Mean nearest-neighbour distance, elastic constant C13 and longitudinal speed of sound of crystals that contain germanium

Each row is one of 7 crystals that contain germanium. The columns give mean nearest-neighbour distance, elastic constant C13 and longitudinal speed of sound. Every value was calculated with MACE-MPA-0, using MACE 0.3.16.

| crystal | mean nearest-neighbour distance (Å) | C13 (GPa) | longitudinal speed of sound (km/s) |
|---|---|---|---|
| Ge5Pb (P3m1) | 2.52 | 35 | 3.9 |
| Co3Ge2Se2 (R-3m) | 2.40 | 81 | 4.8 |
| ZnIn2GeO6 (P-6m2) | 1.98 | 92 | 5.2 |
| GePbB2O6 (R-3) | 1.56 | 83 | 5.7 |
| TiWSi2Ge2 (P4mm) | 2.66 | 70 | 5.8 |
| BaGe2PbO6 (P4/mmm) | 2.13 | 125 | 5.9 |
| HfTiSiGeO8 (I-4m2) | 1.76 | 139 | 7.2 |

Sorting by longitudinal speed of sound roughly sorts by elastic constant C13 too. The crystals with a higher longitudinal speed of sound mostly show a higher elastic constant C13. The trend fails for TiWSi2Ge2 and ZnIn2GeO6. By longitudinal speed of sound, TiWSi2Ge2 is ahead: 5.8 km/s against 5.2 km/s. By elastic constant C13, the result is lower for TiWSi2Ge2: 70 GPa against 92 GPa.

Of the crystals listed, 4 contain oxygen. On average, their longitudinal speed of sound is 6.0 km/s. For the others it is 4.8 km/s. For longitudinal speed of sound, HfTiSiGeO8 leads with 7.2 km/s. Ge5Pb comes last with 3.9 km/s. These are calculated crystals. Some have not been made and exist only on paper. The calculations do not show which can be.